**Data on films with (10-10) faces: density of states near the Fermi level, mean nearest-neighbour distance and surface energy**

The table lists the density of states near the Fermi level, mean nearest-neighbour distance and surface energy of 9 films with (10-10) faces, calculated with PBE in the unnamed code.

| crystal | crystal structure | film | DOS within 0.2 eV of the Fermi level (states/eV per atom) | mean nearest-neighbour distance (Å) | surface energy (J/m²) |
|---|---|---|---|---|---|
| NbN(10-10) | NiAs type | 7.8 Å | 0.47 | 2.16 | 2.150 |
| AlW2N(10-10) | P6_3/mmc | 9.8 Å | 0.53 | 2.24 | 2.074 |
| NiMoP2(10-10) | P6_3/mmc | 5.8 Å | 0.64 | 2.30 | 1.639 |
| TiCoSi(10-10) | P-62m | 5.2 Å | 1.24 | 2.41 | 2.844 |
| Ni(10-10) | hcp | 4.3 Å | 2.06 | 2.42 | 1.966 |
| Mn3Ga2InNi6(10-10) | P-3m1 | 10.8 Å | 0.70 | 2.45 | 1.668 |
| FePd(10-10) | R-3m | 6.3 Å | 0.85 | 2.53 | 1.593 |
| TaW2(10-10) | CdI2 type | 11.8 Å | 0.67 | 2.67 | 3.333 |
| CrSb(10-10) | NiAs type | 10.4 Å | 0.46 | 2.73 | 0.912 |

Here the density of states near the Fermi level shows no consistent relation to the surface energy. The density of states near the Fermi level is highest for Ni(10-10) (2.06 states/eV per atom) and lowest for CrSb(10-10) (0.46 states/eV per atom).